Computed band gap and electron affinity of selected films with (11-20) faces

Using LDA as implemented in CP2K 2026.2, the band gap and electron affinity of 12 films with (11-20) faces were calculated. The results are shown below. Before these calculations, the structures were relaxed with PBEsol.

| crystal | crystal structure | film | band gap (eV) | electron affinity (eV) |
|---|---|---|---|---|
| NaBiTe2(11-20) | R3m | 10.5 Å | 0.880 | 4.281 |
| Zn2HgTe3(11-20) | P3m1 | 8.8 Å | 1.373 | 3.853 |
| In3AsP2(11-20) | P3m1 | 10.5 Å | 0.856 | 4.335 |
| Pb5TeSeS3(11-20) | R3m | 8.6 Å | 1.046 | 3.854 |
| InCuO2(11-20) | P6_3/mmc | 6.6 Å | 0.283 | 4.817 |
| SiGe3Sn2(11-20) | P3m1 | 6.3 Å, H-capped | 1.215 | 3.347 |
| Mg3ZnO4(11-20) | R-3m | 4.5 Å | 0.441 | 4.076 |
| Zn2SeS(11-20) | R3m | 3.9 Å | 2.674 | 3.298 |
| GaInP2(11-20) | R3m | 6.0 Å | 0.426 | 5.044 |
| AlGa2InSb4(11-20) | P3m1 | 6.6 Å | 0.458 | 4.624 |
| ZrSiC2(11-20) | R3m | 8.2 Å | 0.716 | 3.261 |
| AlGa2In2As5(11-20) | R3m | 6.2 Å | 0.289 | 4.833 |

Crystals with a larger electron affinity mostly have a smaller band gap. Zn2HgTe3(11-20) goes against this trend. Its electron affinity is larger than that of ZrSiC2(11-20), 3.853 eV against 3.261 eV. Yet its band gap is larger, 1.373 eV against 0.716 eV. In3AsP2(11-20) and Mg3ZnO4(11-20) form a further exception. The electron affinity of In3AsP2(11-20) is larger (4.335 eV versus 4.076 eV), while its band gap (0.856 eV) is larger than that of Mg3ZnO4(11-20) (0.441 eV). The band gap is largest for Zn2SeS(11-20) and smallest for InCuO2(11-20), with values of 2.674 eV and 0.283 eV.